### Worked example: elastic constant C12 and maximum zone-centre phonon frequency without LO shift for crystals that contain silicon

The elastic constant C12 and maximum zone-centre phonon frequency without LO shift of 17 crystals that contain silicon are given below. These values come from calculations with MACE-MPA-0 in MACE.

```
crystal         structure  C12 (GPa)  max. phonon at Γ, no LO shift (cm⁻¹)
HfNiSi4              R-3m         69                                   375
TiCo2PdSi8         P4/mmm         94                                   371
TiCr3Si4               R3        122                                   418
NiRu4Si10            I4/m        129                                   393
ZrSiC2             P6_3mc        120                                   659
ZrTi2Si2           I4/mmm        140                                   478
Si4GeC5              P3m1        118                                   845
Cd2SiSnO6           Fm-3m        139                                   876
ZrSi4Ge2C3           P3m1        100                                   799
GeSiC2               P3m1        109                                   762
PtRhSi       half-Heusler        123                                   324
Sc2CdSi2O8          P-3c1         64                                  1043
Ti3Ni3Si2Ge           P-6        105                                   380
CoPtSi               P3m1        194                                   375
Ta3Ni3SiGe2           P-6        135                                   386
NdNiAuSi3           P-6m2        157                                   385
Zn4SiGeO8             I-4        105                                   836
```

We look for a trend between the maximum zone-centre phonon frequency without LO shift and the elastic constant C12. This table shows none.